## Worked example: density of states near the Fermi level and Fermi velocity of crystals of space group R-3m that contain nitrogen

Below are 6 crystals of space group R-3m that contain nitrogen. For each one the density of states near the Fermi level and Fermi velocity were calculated with PBEsol, using SIESTA. The crystal structures were relaxed beforehand with r2SCAN.

<table>
<tr><th>crystal</th><th>DOS within 0.2 eV of the Fermi level (states/eV per atom)</th><th>mean Fermi velocity (×10⁵ m/s)</th></tr>
<tr><td>ZrVN2</td><td>0.500</td><td>4.34</td></tr>
<tr><td>Ti2CN</td><td>0.330</td><td>6.03</td></tr>
<tr><td>HfVN2</td><td>0.471</td><td>4.42</td></tr>
<tr><td>TiAlN2</td><td>0.325</td><td>5.07</td></tr>
<tr><td>TiVN2</td><td>0.547</td><td>4.74</td></tr>
<tr><td>Ba2N</td><td>0.592</td><td>3.04</td></tr>
</table>

The density of states near the Fermi level and the Fermi velocity mostly move in opposite ways. A crystal with a higher density of states near the Fermi level usually has a lower Fermi velocity. The trend has exceptions. One is Ti2CN. Its density of states near the Fermi level is 0.330 states/eV per atom, above the 0.325 states/eV per atom of TiAlN2. But its Fermi velocity, 6.03 ×10⁵ m/s, is higher than the 5.07 ×10⁵ m/s of TiAlN2. Consider TiVN2 0.547 states/eV per atom, ZrVN2 0.500 states/eV per atom, HfVN2 0.471 states/eV per atom. Only one element is replaced, by the next one down the group. The density of states near the Fermi level goes down every time.